Table of lattice parameter a and refractive index for crystals of space group R32

This table covers 10 crystals of space group R32. For each crystal it gives lattice parameter a and refractive index. The values come from PBEsol calculations run in the unnamed code.

```json
[
  {"crystal": "KBe2BO3F2", "a (Å)": 4.4281, "long-wavelength refractive index": 1.490},
  {"crystal": "RbBe2BO3F2", "a (Å)": 4.4441, "long-wavelength refractive index": 1.500},
  {"crystal": "CsBe2BO3F2", "a (Å)": 4.4621, "long-wavelength refractive index": 1.531},
  {"crystal": "AlInO3", "a (Å)": 5.1887, "long-wavelength refractive index": 2.044},
  {"crystal": "BaTiAl2O6", "a (Å)": 5.2726, "long-wavelength refractive index": 2.410},
  {"crystal": "LaYAl2O6", "a (Å)": 5.3096, "long-wavelength refractive index": 2.128},
  {"crystal": "BaHfAl2O6", "a (Å)": 5.3294, "long-wavelength refractive index": 2.176},
  {"crystal": "BaZrAl2O6", "a (Å)": 5.3337, "long-wavelength refractive index": 2.216},
  {"crystal": "ScInO3", "a (Å)": 5.3994, "long-wavelength refractive index": 2.191},
  {"crystal": "LaLuGa2O6", "a (Å)": 5.4558, "long-wavelength refractive index": 2.210}
]
```

The refractive index is highest for BaTiAl2O6 (2.410) and lowest for KBe2BO3F2 (1.490). As a rule, the refractive index is higher in crystals whose lattice parameter a is larger. Compare ScInO3 with BaTiAl2O6. The lattice parameter a is 5.3994 Å for ScInO3 and 5.2726 Å for BaTiAl2O6, so it is larger for ScInO3. The refractive index is 2.191 for ScInO3 and 2.410 for BaTiAl2O6, which is lower for ScInO3. Of the crystals in the table, 3 contain boron. Their mean refractive index is 1.507. For the rest the mean is 2.196.